## A comparison of ionisation energy, mean nearest-neighbour distance and band gap across films with (110) faces

This table collects calculated ionisation energy, mean nearest-neighbour distance and band gap for 11 films with (110) faces. The calculations were carried out in GPAW 26.7.0 with PBE.

| crystal | crystal structure | film | ionisation energy (eV) | mean nearest-neighbour distance (Å) | band gap (eV) |
|---|---|---|---|---|---|
| HfC(110) | zinc blende | 7.1 Å | 3.3 | 2.118 | 0.31 |
| GePb(110) | zinc blende | 4.5 Å | 4.3 | 2.763 | 0.33 |
| AlSb(110) | zinc blende | 8.8 Å | 4.9 | 2.677 | 0.79 |
| Zn3TeSe2(110) | – | 12 Å, Te at the surface | 5.1 | 2.467 | 1.35 |
| ZnS(110) | zinc blende | 3.8 Å | 6.1 | 2.266 | 2.80 |
| NaBr(110) | rock salt | 10.6 Å | 5.9 | 2.932 | 3.57 |
| Al2O3(110) | C2/m | 5.7 Å | 7.2 | 1.784 | 3.86 |
| NaCl(110) | rock salt | 6.0 Å | 6.1 | 2.784 | 4.02 |
| TaAlO4(110) | C2/m | 3.6 Å | 7.3 | 1.858 | 4.17 |
| HfSiO4(110) | F-43m | 5.9 Å | 7.7 | 1.702 | 4.53 |
| KNaGeF6(110) | F-43m | 8.8 Å | 8.4 | 1.976 | 5.29 |

The data suggest that the ionisation energy tends to increase with the band gap, even if not every crystal follows this. One exception concerns NaBr(110) and ZnS(110). The band gap is larger for NaBr(110) (3.57 eV) than for ZnS(110) (2.80 eV), while the ionisation energy of NaBr(110), at 5.9 eV, is lower than that of ZnS(110), at 6.1 eV. If the table is split into the 3 crystals that contain sodium and the remainder, the mean band gap is 4.29 eV for the first group and 2.27 eV for the second.